Listed below are the distance to the site's neighbours, change in volume per atom and substitution energy of 21 point defects in crystals that contain oxygen. The numbers come from calculations with SevenNet-0 as the method and SevenNet as the code.

| crystal | crystal structure | defect | mean distance to neighbours (Å) | change in volume (%) | substitution energy (eV) |
|---|---|---|---|---|---|
| LaYO3 | P3m1 | Pb-doped, cell of 30 atoms | 2.360 | 1.691 | 6.35 |
| ZrO2 | P4_2/nmc | N-doped, cell of 24 atoms | 2.138 | 0.412 | 5.10 |
| Si2SnO6 | C2 | N-doped, cell of 36 atoms | 1.732 | −2.922 | 5.00 |
| Y2TaNbO8 | C2 | N-doped, cell of 24 atoms | 1.947 | 0.480 | 4.94 |
| KNbO3 | P4mm | Se-doped, cell of 40 atoms | 2.447 | 5.594 | 4.34 |
| SrTiO3 | cubic perovskite | Pb-doped, cell of 40 atoms | 2.820 | 0.227 | 4.25 |
| TiO2 | I4_1/amd | N-doped, +2.4% biaxial strain in the (001) plane, cell of 30 atoms | 1.927 | 0.445 | 4.15 |
| ZrHfSi2O8 | I-4m2 | B-doped, cell of 48 atoms | 1.504 | −1.440 | 3.31 |
| ZrHf3O8 | Pmm2 | Sc-doped, cell of 24 atoms | 2.105 | −0.419 | 2.39 |
| Mg4ZnO5 | R-3m | Li-doped, cell of 40 atoms | 2.182 | −0.432 | 2.00 |
| ScGa2InO6 | R3 | Zn-doped, cell of 40 atoms | 2.266 | −0.319 | 1.42 |
| LiNbO3 | R3c | Na-doped, cell of 40 atoms | 2.336 | 1.997 | 0.58 |
| CdO | rock salt | Bi-doped, cell of 32 atoms | 2.418 | 1.655 | 0.45 |
| Ba2I2O | Ibam | Cl-doped, cell of 50 atoms | 3.019 | 1.966 | 0.38 |
| SnSiO4 | P2_1 | F-doped, cell of 24 atoms | 1.783 | 1.555 | 0.31 |
| Sr2TiSnO6 | I4/m | Ca-doped, cell of 40 atoms | 2.819 | −0.689 | 0.21 |
| HfTiO4 | I-4m2 | F-doped, cell of 30 atoms | 2.293 | 3.010 | −0.07 |
| AlGaCu2O4 | P-3m1 | Zn-doped, cell of 32 atoms | 1.882 | 0.400 | −0.21 |
| MgCdC2O6 | R-3 | Ca-doped, cell of 40 atoms | 2.314 | 4.030 | −0.85 |
| Bi2SeO2 | I4/mmm | Ti-doped, cell of 25 atoms | 1.948 | −1.879 | −3.03 |
| In2O3 | R-3c | Ce-doped, cell of 30 atoms | 2.317 | 2.148 | −4.55 |

For this set of crystals, knowing the change in volume per atom says little about the substitution energy. The highest substitution energy in this set belongs to Pb-doped LaYO3 (6.35 eV) and the lowest to Ce-doped In2O3 (−4.55 eV).

The defects are neutral, and their energies are for atoms exchanged with the pure elements.